### Crystals that contain calcium: calculated net spin moment per atom and density of states near the Fermi level

Table 1 gives calculated values of net spin moment per atom and density of states near the Fermi level for 6 crystals that contain calcium. The calculations used WC and were run in SIESTA. The atomic positions and cell shapes had been optimised with PBEsol in advance. The mean atomic mass is not a calculated result. It follows directly from the chemical formula.

| crystal | structure | net moment per atom (μB) | DOS within 0.2 eV of the Fermi level (states/eV per atom) | mean atomic mass (u) |
|---|---|---|---|---|
| CaCoNiAs2 | I-4m2 | 0.164 | 0.79 | 61.5 |
| CaRuO3 | I4/mcm | 0.075 | 0.73 | 37.8 |
| Ba2CaOsO6 | Fm-3m | 0.154 | 0.54 | 60.1 |
| SrCaRu2O6 | Imm2 | 0.360 | 0.52 | 42.6 |
| Ca2CuWO6 | Fm-3m | 0.000 | 0.36 | 42.4 |
| Ca2TiFeO6 | P4/mmm | 0.329 | 0.18 | 28.0 |

At 0.79 states/eV per atom, the density of states near the Fermi level of CaCoNiAs2 is the highest in the set. At 0.18 states/eV per atom, that of Ca2TiFeO6 is the lowest. In most cases, a higher mean atomic mass goes with a higher density of states near the Fermi level. SrCaRu2O6 runs against this tendency when compared with CaRuO3. Its mean atomic mass is higher, with 42.6 u as opposed to 37.8 u. Its density of states near the Fermi level, however, is lower, with 0.52 states/eV per atom as opposed to 0.73 states/eV per atom.